### Calculated maximum atomic spin moment, density of states near the Fermi level and work function across films with (001) faces that contain cobalt

Here we have 15 films with (001) faces that contain cobalt. Their maximum atomic spin moment, density of states near the Fermi level and work function were computed with PBEsol, using VASP.

```
crystal          crystal structure                     film  max. spin moment of an atom (μB)  DOS within 0.2 eV of the Fermi level (states/eV per atom)  work function (eV)
Co2Ni2CuPt(001)                  –  10 Å, Cu at the surface                               1.7                                                      1.151                4.86
FeCoP(001)                    Pnma                   12.9 Å                               2.0                                                      0.658                4.59
CoCu(001)                     P2/m                   12.1 Å                               1.7                                                      0.916                5.03
AlCo3Ru2(001)                    –  12 Å, Al at the surface                               1.1                                                      1.349                4.72
CoNiRh2(001)                     –   8 Å, Ni at the surface                               1.8                                                      1.517                4.95
MnFeCo4(001)                     –   8 Å, Mn at the surface                               3.2                                                      1.118                4.92
CoCuRu(001)                      –  11 Å, Ru at the surface                               0.1                                                      1.043                5.34
CoCu2(001)                       –  11 Å, Cu at the surface                               1.6                                                      0.909                4.73
MnCo3Ru2(001)                    –  12 Å, Mn at the surface                               3.1                                                      1.411                4.72
FeCo3(001)                    C2/c                    8.1 Å                               2.7                                                      1.071                5.17
CoCu3(001)                    Cmcm                    3.5 Å                               1.7                                                      1.102                4.80
Co2Pd(001)                    Immm                    7.9 Å                               2.0                                                      1.148                4.28
FeCo2Cu(001)                     –   8 Å, Cu at the surface                               2.6                                                      0.797                4.89
AlCo(001)                        –  12 Å, Al at the surface                               0.5                                                      0.867                4.45
TiAlCo4Cu2(001)                  –   8 Å, Ti at the surface                               1.1                                                      1.096                4.61
```

Sorting the table by maximum atomic spin moment does not bring the density of states near the Fermi level into any clear order.